**Volumes per atom across a set of crystals that contain barium**

For this report, 12 crystals that contain barium were studied. Their volumes per atom, as calculated with MACE-MPA-0 in MACE 0.3.16, are shown in the table. The mean atomic mass in the table is not a result of the calculations. It follows directly from the formula of each crystal.

| crystal | mean atomic mass (u) | volume per atom (Å³) |
|---|---|---|
| Ba2Ca2BiSbS (I4mm) | 103 | 36.6 |
| BaY2FeO6 (R-3) | 47 | 15.7 |
| Ba2TlCuO5 (P4/mmm) | 69 | 16.1 |
| BaSrRu2O6 (P4/mmm) | 52 | 13.0 |
| Ba2TaBiO6 (R-3) | 76 | 16.3 |
| BaMnPbSb (Imm2) | 130 | 32.3 |
| BaCuSnO4 (I4mm) | 55 | 14.0 |
| BaCaAl2Ga6 (C222) | 65 | 21.9 |
| Ba2SbPO6 (Fm-3m) | 52 | 13.8 |
| BaSrZrPbO6 (Pmmm) | 62 | 15.6 |
| Ba2NbPbO6 (Amm2) | 67 | 16.9 |
| BaNi2SiGe (I4mm) | 71 | 20.4 |

As a rough trend, the volume per atom is larger for crystals whose mean atomic mass is higher. Ba2TaBiO6 departs from this tendency: its mean atomic mass is higher than that of BaCaAl2Ga6 (76 u against 65 u), yet its volume per atom is smaller (16.3 Å³ against 21.9 Å³). A mean volume per atom of 15.2 Å³ is found for the 8 crystals that contain oxygen, while the other crystals have a mean of 27.8 Å³.